### Results for crystals that contain potassium: effective electron mass, birefringence and static permittivity

Listed below are 8 crystals that contain potassium together with their effective electron mass, birefringence and static permittivity. These quantities were computed with PBE, and the calculations were run in VASP.

```
crystal           structure  electron mass (mₑ)  birefringence, extraordinary less ordinary index  static relative permittivity
CsKSnH6O6                R3                0.44                                            0.0268                           7.6
KMgF3      cubic perovskite                0.52                                            0.0000                           6.9
KBH4                  F-43m                0.69                                            0.0000                           5.3
K2MgZnF6              Fm-3m                0.53                                            0.0000                           8.2
KLi2AgF4                I-4                0.67                                           -0.0115                           8.8
K2TaNbO6                R3m                0.64                                           -0.0706                          49.1
KSrCO3F               P-6m2                0.61                                           -0.1201                          12.1
KYO2                   R-3m                0.71                                           -0.1479                          15.3
```

The effective electron mass ranges from 0.44 mₑ for CsKSnH6O6 to 0.71 mₑ for KYO2. A higher birefringence is, for the most part, accompanied by a smaller effective electron mass. One deviation concerns KBH4 and KSrCO3F. The birefringence is higher for KBH4, at 0.0000 against -0.1201, but the effective electron mass of KBH4, 0.69 mₑ, is larger than that of KSrCO3F, 0.61 mₑ.